The table lists 7 crystals of two elements together with their volume per atom and maximum atomic spin moment, calculated with OFR2 in VASP 6.6.1. The column of mean atomic masses does not derive from the calculations. It follows from the composition given by the formula.

| crystal | volume per atom (Å³) | max. spin moment of an atom (μB) | mean atomic mass (u) |
|---|---|---|---|
| TiN (WC type) | 9.7 | 0.55 | 31 |
| MnFe3 (Fm-3m) | 10.8 | 2.19 | 56 |
| FeNi (P4/mmm) | 10.8 | 2.65 | 57 |
| MnNi3 (Cu3Au type) | 10.9 | 3.34 | 58 |
| MnNi (CsCl type) | 12.0 | 3.61 | 57 |
| CoPt (P4/mmm) | 13.0 | 1.92 | 127 |
| FeSn (P6/mmm) | 17.5 | 2.12 | 87 |

Of all crystals listed, FeSn has the largest volume per atom (17.5 Å³) and TiN the smallest (9.7 Å³). The mean atomic mass and the volume per atom tend to rise together across the table. A counterexample is provided by MnNi3 and MnNi. The mean atomic mass is 58 u for MnNi3 and 57 u for MnNi, so that of MnNi3 is higher. The volume per atom is 10.9 Å³ for MnNi3 and 12.0 Å³ for MnNi, so that of MnNi3 is smaller.